Computed density of states near the Fermi level and work function of films with (10-10) faces

I ran PBEsol calculations in VASP 6.6.1 for 6 films with (10-10) faces, and the table collects the resulting density of states near the Fermi level and work function. The atomic positions and cell shapes were taken from a prior LDA relaxation.

```
crystal,crystal structure,film,DOS within 0.2 eV of the Fermi level (states/eV per atom),work function (eV)
NiPd(10-10),R-3m,6.1 Å,1.611,5.1
Ru(10-10),hcp,7.0 Å,1.376,5.0
TiS(10-10),NiAs type,13.8 Å,0.854,4.0
ScRuGe(10-10),P-62m,11.9 Å,0.581,4.0
GeSn(10-10),NiAs type,10.1 Å,0.435,4.1
ZrN(10-10),NiAs type,10.9 Å,0.393,3.4
```

At the top end of the work function column sits NiPd(10-10) with 5.1 eV. At the bottom end sits ZrN(10-10) with 3.4 eV. On the whole, the work function rises along with the density of states near the Fermi level: where the density of states near the Fermi level is higher, the work function is usually larger too. The trend does not hold everywhere. TiS(10-10) has a higher density of states near the Fermi level than GeSn(10-10) (0.854 states/eV per atom vs. 0.435 states/eV per atom), and still its work function (4.0 eV) is smaller than that of GeSn(10-10) (4.1 eV).